Calculated volume per atom and minimum optical phonon frequency for crystals of space group Cm that contain oxygen

The following data cover 9 crystals of space group Cm that contain oxygen. For each, the table gives the volume per atom and minimum optical phonon frequency, calculated with PET-MAD-S 1.6 in UPET 0.3.1.

```
crystal   volume per atom (Å³)  min. optical phonon at Γ (cm⁻¹)
Ta3VO10                  16.92                           -109.0
Ti2NbWO8                 12.45                            106.0
Al2WSnO8                 11.82                             52.3
Ti2WMoO8                 12.21                            119.0
NbVWO8                   13.41                            -59.7
Ti2RuWO8                 12.13                             78.4
HfMoO5                   14.36                           -129.2
Al3GaO6                   9.69                            159.9
WSnO5                    12.84                             88.8
```

- Broadly, the volume per atom moves against the minimum optical phonon frequency: a higher minimum optical phonon frequency mostly goes with a smaller volume per atom.
- Ti2NbWO8 and Al2WSnO8 show an exception. The minimum optical phonon frequency is higher for Ti2NbWO8 (106.0 cm⁻¹, against 52.3 cm⁻¹ for Al2WSnO8), yet the volume per atom of Ti2NbWO8 is larger: 12.45 Å³ against 11.82 Å³.
- The 3 crystals that contain titanium have a mean minimum optical phonon frequency of 101.1 cm⁻¹. For the others the mean is 0.5 cm⁻¹.

When checking the phonon frequencies below, look first for negative entries. Each of them marks an imaginary frequency, which means the structure is not stable in the form listed.